**Minimum optical phonon frequency and Debye temperature in crystals of three elements**

For this comparison I took 10 crystals of three elements and calculated their minimum optical phonon frequency and Debye temperature with PBEsol, using the unnamed code.

```
crystal,structure,min. optical phonon at Γ (cm⁻¹),elastic Debye temperature (K)
HgSn5Se6,C2/m,34,185
GeSn5Se6,C2/m,-38,259
LuTaO4,Pnc2,91,284
In7AsP6,Cm,48,285
TaNbW2,F-43m,162,292
ZrSiO4,F-43m,49,359
FePI,Pmn2_1,117,411
YNbO4,P2_1,114,538
Ti6NO,P-31c,113,609
TiMo3N4,P-3m1,137,801
```

I see a general tendency for the minimum optical phonon frequency to be higher when the Debye temperature is higher. It is a tendency, not a law. The rule does not hold for Ti6NO compared with TaNbW2. Its Debye temperature is higher (609 K versus 292 K), but its minimum optical phonon frequency is lower (113 cm⁻¹ versus 162 cm⁻¹). TaNbW2 has the highest minimum optical phonon frequency here (162 cm⁻¹), while GeSn5Se6 sits at the other end with -38 cm⁻¹. I list imaginary frequencies as negative numbers in the table. Wherever one appears, the structure is not stable as it stands.